### Volume per atom, bulk modulus and minimum optical phonon frequency of crystals that contain antimony

This table lists the volume per atom, bulk modulus and minimum optical phonon frequency of 7 crystals that contain antimony, which I calculated with WC in SIESTA.

| crystal | volume per atom (Å³) | bulk modulus (GPa) | min. optical phonon at Γ (cm⁻¹) |
|---|---|---|---|
| InSb (wurtzite) | 35.194 | 43.1 | 28.3 |
| GaInSb2 (P3m1) | 32.143 | 45.5 | 30.4 |
| AlSb (wurtzite) | 29.645 | 54.7 | 45.2 |
| LiSbSe2 (R-3m) | 22.805 | 46.2 | 78.1 |
| NbFeSb (half-Heusler) | 17.287 | 181.8 | 210.8 |
| B2SbAs (P3m1) | 16.104 | 111.4 | 104.6 |
| VFeSb (half-Heusler) | 15.879 | 171.0 | 219.7 |

The volume per atom is largest for InSb, at 35.194 Å³, and smallest for VFeSb, at 15.879 Å³. Crystals with a higher minimum optical phonon frequency mostly have a smaller volume per atom. Compare NbFeSb with B2SbAs. With 210.8 cm⁻¹ against 104.6 cm⁻¹, NbFeSb has a higher minimum optical phonon frequency, yet its volume per atom of 17.287 Å³ is larger than the 16.104 Å³ of B2SbAs.